The workflow computed formation energy and density for 18 crystals that contain selenium. It used PET-OMat-S+D3(BJ) as the method and UPET 0.3.1 as the program. The results are collected in the following table.

```
crystal,structure,formation energy (eV/atom),density (g/cm³)
GeAsSe,Pnna,-0.12,4.962
Hg4Se3S,Pm,-0.14,8.551
GaSb3Te5Se,Pm,-0.17,6.513
Bi2Sb2Te5Se,Pm,-0.20,7.164
Bi4AsTe3SeBr,Cm,-0.24,7.684
Sb4Se3S3,P2/m,-0.31,5.396
BiSbSe3,Pnma,-0.33,7.027
MgCdCu4Si2Se8,Pm,-0.41,5.133
Sn4Se3S5,Cm,-0.48,5.048
Sn2SeS3,P-3m1,-0.50,4.843
Ga8TeSe7,P3m1,-0.51,5.104
GaInSeS,P-6m2,-0.55,4.855
CdSe,wurtzite,-0.55,5.531
Mo2TeSe3,P-6m2,-0.56,7.398
MgZn3Cd2Se6,P31m,-0.69,5.062
Al2SeS,P3m1,-0.77,2.997
W2Mo2SeS7,Cm,-0.93,6.693
ZrHf3Se8,C2/m,-1.34,7.169
```

The formation energy is highest for GeAsSe (−0.12 eV/atom) and lowest for ZrHf3Se8 (−1.34 eV/atom). No clear tendency links the formation energy to the density in these data. Of the crystals in the table, 4 contain antimony. Their mean formation energy is −0.25 eV/atom. For the rest the mean is −0.56 eV/atom. These calculations do not show whether all of the crystals can be made. Some of them exist only on paper.